Table of mean nearest-neighbour distance and surface energy for films with (010) faces

Below are the mean nearest-neighbour distance and surface energy of 11 films with (010) faces. They were calculated with SevenNet-0. The program was SevenNet.

```
crystal        crystal structure    film  mean nearest-neighbour distance (Å)  surface energy (J/m²)
W5Mo(010)                   Cmmm   9.0 Å                               2.6234                  3.251
V3Mn(010)                   Cmmm   8.5 Å                               2.3619                  2.893
WMo3(010)                   Cmmm   4.4 Å                               2.4980                  2.476
HfTi2CN2(010)               Imm2   6.5 Å                               2.1134                  1.560
Fe5Ni(010)                  Cmmm   3.9 Å                               2.3178                  1.466
WMoSi4(010)                 Cmmm   7.9 Å                               2.5587                  1.229
Ti9Se2(010)                 Pbam  15.3 Å                               2.6741                  1.228
SnSiO4(010)                 Cmmm  12.9 Å                               1.8686                  1.052
Ta2O5(010)                  Cmmm   6.6 Å                               1.9400                  0.609
ZnCdSe2(010)                  Cm   8.3 Å                               2.4981                  0.241
ZnSb(010)                   Pbca   3.9 Å                               2.5678                  0.204
```

Knowing the surface energy of a crystal here says little about its mean nearest-neighbour distance. The largest mean nearest-neighbour distance belongs to Ti9Se2(010). The smallest mean nearest-neighbour distance belongs to SnSiO4(010).